# Effective electron mass and mean nearest-neighbour distance of crystals of three elements

This memo covers 10 crystals of three elements. Their effective electron mass and mean nearest-neighbour distance come from r2SCAN+rVV10 calculations run in the unnamed plane-wave code and are given in the table that follows.

| crystal | structure | electron mass (mₑ) | mean nearest-neighbour distance (Å) |
|---|---|---|---|
| AlInP2 | R3m | 0.355 | 2.422 |
| SrNb6O16 | Amm2 | 0.608 | 1.962 |
| MgMnS2 | P-4m2 | 1.369 | 2.410 |
| Mo4Te5S3 | Cm | 0.613 | 2.533 |
| Cs2SnCl6 | Fm-3m | 0.538 | 2.715 |
| Sb2Te2S | R3m | 0.128 | 2.901 |
| C4S3Br4 | P-1 | 1.390 | 1.718 |
| HfCdN2 | P3m1 | 0.230 | 2.172 |
| H12C11S | P-1 | 3.285 | 1.168 |
| BiFeO3 | R3c | 3.097 | 2.012 |

Sorting by effective electron mass and by mean nearest-neighbour distance gives broadly opposite orders, since crystals with a larger effective electron mass tend to have a smaller mean nearest-neighbour distance. A counterexample: Mo4Te5S3 (effective electron mass 0.613 mₑ, mean nearest-neighbour distance 2.533 Å) and HfCdN2 (effective electron mass 0.230 mₑ, mean nearest-neighbour distance 2.172 Å). The effective electron mass of Mo4Te5S3 is larger, yet its mean nearest-neighbour distance is larger. MgMnS2 and SrNb6O16 are a further exception. The effective electron mass is larger for MgMnS2 (1.369 mₑ) than for SrNb6O16 (0.608 mₑ), but the mean nearest-neighbour distance does not follow, since 2.410 Å for MgMnS2 is larger than 1.962 Å for SrNb6O16. The mean nearest-neighbour distance spans a range from 1.168 Å for H12C11S up to 2.901 Å for Sb2Te2S.